Net spin moments per atom in a set of crystals of space group C2

Below are 12 crystals of space group C2. Their net spin moments per atom come from PBE calculations carried out in GPAW. Unlike the other columns, the mean atomic mass comes directly from the formula, not from the calculations.

```
crystal,net moment per atom (μB),mean atomic mass (u)
HfCoNiSi2,0.038,70.46
V2MnCdO7,0.455,34.66
CoCu2SnTe4,0.000,101.89
MnZnSb2O7,0.453,43.26
CoCu2SnSe4,0.000,77.58
K2FeCoSe4,0.127,63.61
CsCrP2Se7,0.273,72.70
Ti3Sn3S2O2,0.118,59.58
CoNi3B2,0.082,42.77
V2FeAuO7,0.455,42.43
ZrHfTi2Cr2N6,0.353,46.12
Cu2As2O7,0.163,35.36
```

The mean atomic mass is 42.77 u for CoNi3B2 and 42.43 u for V2FeAuO7, nearly the same. The net spin moment per atom, however, is 0.082 μB for CoNi3B2 and 0.455 μB for V2FeAuO7. A higher mean atomic mass tends to go with a smaller net spin moment per atom in this table. For CsCrP2Se7 and CoNi3B2, the mean atomic mass is 72.70 u and 42.77 u, and the net spin moment per atom is 0.273 μB and 0.082 μB. Here the crystal with the higher mean atomic mass has the larger net spin moment per atom, against the tendency. Another exception is MnZnSb2O7 compared with Cu2As2O7. Although MnZnSb2O7 has the higher mean atomic mass, 43.26 u against 35.36 u for Cu2As2O7, it has a larger net spin moment per atom: 0.453 μB against 0.163 μB. Averaged over the 5 crystals that contain cobalt, the net spin moment per atom is 0.049 μB. For the remaining crystals the mean is 0.324 μB.